## Data on crystals of space group P-6m2: minimum optical phonon frequency, density, volume per atom and maximum zone-centre phonon frequency without LO shift

This table collects calculated minimum optical phonon frequency, density, volume per atom and maximum zone-centre phonon frequency without LO shift for 11 crystals of space group P-6m2, obtained with rigid-ion Morse as implemented in LAMMPS.

```
crystal,min. optical phonon at Γ (cm⁻¹),density (g/cm³),volume per atom (Å³),"max. phonon at Γ, no LO shift (cm⁻¹)"
BaCaO2,129,5.1,16.9,555.7
Ca3ZnO4,-102,3.3,15.6,677.8
SrCaO2,149,4.3,15.3,579.2
Ca2ZnO3,-89,3.5,15.2,696.7
CaZnO2,-167,4.0,14.4,660.2
Sc2CoSnO6,66,4.9,12.4,748.3
Sc2ZnSnO6,66,5.0,12.3,751.9
Sc2ZnGeO6,83,4.7,11.5,838.8
LiScO2,288,3.0,11.5,749.7
Sc2ZnSiO6,-66,4.2,11.2,985.3
MgZnO2,221,4.6,11.0,631.9
```

The density ranges from 3.0 g/cm³ for LiScO2 to 5.1 g/cm³ for BaCaO2. In this set of crystals, the minimum optical phonon frequency does not follow the density in any clear way. The density rises steadily along Sc2ZnSiO6 4.2 g/cm³, Sc2ZnGeO6 4.7 g/cm³, Sc2ZnSnO6 5.0 g/cm³, where a single element is replaced by the next one down its group. By convention, the table gives imaginary frequencies with a minus sign. Any negative entry signals that the structure is not stable in its present form.